**Crystals that contain antimony: calculated mean nearest-neighbour distance and minimum optical phonon frequency**

Calculations with r2SCAN in VASP have given us the mean nearest-neighbour distance and minimum optical phonon frequency of 6 crystals that contain antimony, which are set out in the table below. No calculation stands behind the mean atomic mass, which we obtained from the formula of each crystal.

```
crystal      structure  mean nearest-neighbour distance (Å)  min. optical phonon at Γ (cm⁻¹)  mean atomic mass (u)
GaAlSb2          P-4m2                               2.6659                               75                  85.1
Al2Ga2SbAs3         Pm                               2.4811                               63                  67.5
Al3InSb4         I-42m                               2.6943                               60                  85.4
Ga2InSbAs2       I-4m2                               2.5471                               59                  87.6
SrHfSb2Te2        P4mm                               3.0707                               47                 127.5
In4Sb3P          P-4m2                               2.7482                               34                 106.9
```

The table suggests that a higher minimum optical phonon frequency goes, more often than not, with a lower mean atomic mass. The comparison between GaAlSb2 and Al2Ga2SbAs3 runs the other way. Although the minimum optical phonon frequency of GaAlSb2 is higher, at 75 cm⁻¹ against 63 cm⁻¹, its mean atomic mass is higher, at 85.1 u against 67.5 u. The 3 crystals that contain aluminium have a mean minimum optical phonon frequency of 66 cm⁻¹, against 47 cm⁻¹ for the remaining ones. The highest minimum optical phonon frequency in the table belongs to GaAlSb2 (75 cm⁻¹), and the lowest to In4Sb3P (34 cm⁻¹).